# Table of formation energy and density for crystals that contain iron

The table lists the formation energy and density of 11 crystals that contain iron. All values were calculated with LDA in GPAW.

```
crystal   structure  formation energy (eV/atom)  density (g/cm³)
Ca2FeI6       Fm-3m                      -1.115             5.39
CeFe4P12       Im-3                      -0.852             5.41
LaFe4P12       Im-3                      -0.826             5.33
Sr2FeH6       Fm-3m                      -0.701             4.10
CaFe2As2     I4/mmm                      -0.677             6.53
Fe4Si3Ge         R3                      -0.570             7.30
TiFe      CsCl type                      -0.547             7.15
Fe2CO          R-3m                      -0.409             7.08
Nb4FeSi      P4/mcc                      -0.356             8.23
FeTe2          Pa-3                      -0.307             9.05
MnFe2     CdI2 type                      -0.056             9.41
```

The formation energy ranges from -1.115 eV/atom for Ca2FeI6 to -0.056 eV/atom for MnFe2. The formation energy and the density tend to rise together. A higher formation energy usually comes with a higher density. Not every pair fits. For Sr2FeH6 the formation energy is -0.701 eV/atom and the density is 4.10 g/cm³. For Ca2FeI6 they are -1.115 eV/atom and 5.39 g/cm³. The density of Sr2FeH6 is lower, although its formation energy is higher. Fe2CO and Fe4Si3Ge form a further exception. With -0.409 eV/atom, Fe2CO has a higher formation energy than Fe4Si3Ge with -0.570 eV/atom. But the density of Fe2CO is lower: 7.08 g/cm³ for Fe2CO, 7.30 g/cm³ for Fe4Si3Ge.